## Table of maximum gap near the Fermi level and change in volume per atom for point defects in crystals that contain carbon

The table lists the maximum gap near the Fermi level and change in volume per atom of 10 point defects in crystals that contain carbon. I calculated all values with PBEsol in VASP.

```
crystal   crystal structure                                                             defect  max. gap near the Fermi level (eV)  change in volume (%)
Si7SnC8                 R3m                                                            4.17% N                                1.00                -0.555
CsCSN                  Pnma                                                              25% B                                3.74                -0.243
HfSiC2               P6_3mc                 6.25% As, +0.8% biaxial strain in the (0001) plane                                0.78                 2.581
TiSiC2                 P3m1                                         Sc-doped, cell of 36 atoms                                0.50                 1.091
BaCSNCl              P2_1/m                                                           12.5% As                                1.60                 1.417
C                  I4_1/amd  Ga-doped, −1% biaxial strain in the (001) plane, cell of 32 atoms                                2.80                 2.875
SiC             zinc blende                                                            12.5% N                                0.72                -1.470
AlAuC2N4               C2/m                                                            16.7% B                                2.19                -1.672
CO2                  P3_121                                          B-doped, cell of 27 atoms                                6.22                 2.322
GeC                  P6_3mc                      25% N, −2% biaxial strain in the (0001) plane                                0.85                 0.652
```

The largest change in volume per atom in the table belongs to Ga-doped C (2.875 %), the smallest to AlAuC2N4 with 16.7% B (-1.672 %). I see no clear connection between the change in volume per atom and the maximum gap near the Fermi level of these crystals.